Using CP2K at the PBE+D3(BJ) level, we obtain the longitudinal speed of sound, elastic constant C13, elastic constant C44 and Poisson's ratio for 8 crystals that contain sulfur. The table below summarizes them.

| crystal | longitudinal speed of sound (km/s) | C13 (GPa) | C44 (GPa) | Poisson's ratio |
|---|---|---|---|---|
| K2BaS2 (P-3m1) | 4.041 | 20 | 17 | 0.283 |
| Cd4TeSe2S (P3m1) | 3.382 | 35 | 8 | 0.395 |
| Cd2HgSeS2 (P3m1) | 3.519 | 38 | 12 | 0.377 |
| CdHgTeS (P-4m2) | 3.070 | 42 | 9 | 0.402 |
| CdS (wurtzite) | 4.088 | 43 | 13 | 0.376 |
| ZnS (wurtzite) | 5.370 | 45 | 27 | 0.314 |
| Cd3SeS2 (I-4m2) | 3.887 | 50 | 22 | 0.377 |
| Zn3SeS2 (I-4m2) | 4.976 | 59 | 43 | 0.313 |

The table shows a general tendency for the elastic constant C13 to rise as the elastic constant C44 rises. K2BaS2 and CdHgTeS depart from the trend. With an elastic constant C44 of 17 GPa, K2BaS2 exceeds CdHgTeS (9 GPa), yet the elastic constant C13 of K2BaS2, 20 GPa, is lower than that of CdHgTeS, 42 GPa.